We look at 12 crystals of space group P2_1/c. The table gives their density and band gap. The values were calculated in SIESTA with PBE.

| crystal | density (g/cm³) | band gap (eV) |
|---|---|---|
| LiScN2Cl2 | 2.05 | 0.00 |
| LiScN2F2 | 2.70 | 0.00 |
| CaMgO4 | 3.07 | 3.27 |
| CrF2 | 3.66 | 0.75 |
| CuF2 | 4.75 | 0.00 |
| YNbO4 | 5.08 | 2.04 |
| CdSb4 | 5.83 | 0.00 |
| ZnSb4 | 5.95 | 0.00 |
| ZrHfSe4 | 6.31 | 0.00 |
| KAuO2 | 6.76 | 0.76 |
| TiMoN | 7.14 | 0.00 |
| HfWO4 | 9.71 | 0.00 |

The band gap and the density show no clear relation in this table. 3 crystals in the table contain fluorine. Their mean density is 3.70 g/cm³. The other crystals have a mean density of 5.77 g/cm³. A similar band gap does not mean a similar density. CrF2 and KAuO2 show this. Their band gap values are 0.75 eV and 0.76 eV. Their density values are 3.66 g/cm³ and 6.76 g/cm³. HfWO4 has the highest density in the table, 9.71 g/cm³. The lowest density belongs to LiScN2Cl2, with 2.05 g/cm³.